## Results for crystals that contain indium: volume per atom and formation energy

This table holds calculated volume per atom and formation energy for 14 crystals that contain indium. The calculations used optB88-vdW and were run in SIESTA 5.4.2.

```
crystal      structure  volume per atom (Å³)  formation energy (eV/atom)
InAg9Bi2         P-6m2                  21.1                        0.16
In2Cu2Ag3Au       Pmm2                  17.9                        0.15
GaInBi2           P3m1                  37.0                        0.04
InNi2         P6_3/mmc                  14.2                        0.03
In2Ag3Au3         Pmm2                  19.2                        0.02
InN          rock salt                  13.3                        0.02
Na2In           I4/mcm                  31.7                       -0.12
AlIn5Sb6          P3m1                  35.7                       -0.12
AlIn4Sb5           R3m                  35.5                       -0.13
AlGaInSb3         P3m1                  32.6                       -0.15
GaInTe2          P-6m2                  34.0                       -0.34
InAgO             Pma2                  19.8                       -0.50
Sc2AlInN4         Cmmm                  11.3                       -1.54
ScIn3O6             R3                  13.0                       -2.29
```

In this set, GaInBi2 has the largest volume per atom and Sc2AlInN4 the smallest volume per atom, with values of 37.0 Å³ and 11.3 Å³. In this table, the formation energy and the volume per atom show no clear relation. For the crystals that contain antimony, 3 in all, the mean volume per atom comes to 34.6 Å³, against 21.1 Å³ for the remaining ones.

I note that some of these crystals exist only on paper, and the calculations do not tell whether they can be made.